# Table of band gap and lattice parameter a for crystals of space group P-3m1

Values of band gap and lattice parameter a are given for 6 crystals of space group P-3m1. All were calculated with revPBE+D3(BJ) in VASP.

<table>
<tr><th>crystal</th><th>band gap (eV)</th><th>a (Å)</th></tr>
<tr><td>SrCa2F6</td><td>7.2</td><td>3.989</td></tr>
<tr><td>SrMg2F6</td><td>6.1</td><td>3.822</td></tr>
<tr><td>SrCd2F6</td><td>3.7</td><td>3.982</td></tr>
<tr><td>Ga2TeSe</td><td>0.4</td><td>3.915</td></tr>
<tr><td>In2BSb3</td><td>0.0</td><td>3.372</td></tr>
<tr><td>In2AuSb3</td><td>0.0</td><td>4.198</td></tr>
</table>

Of all entries, In2AuSb3 has the largest lattice parameter a, 4.198 Å, and In2BSb3 the smallest lattice parameter a, 3.372 Å. No clear relation between band gap and lattice parameter a is seen in this table.

revPBE+D3(BJ) usually underestimates band gaps relative to measurement.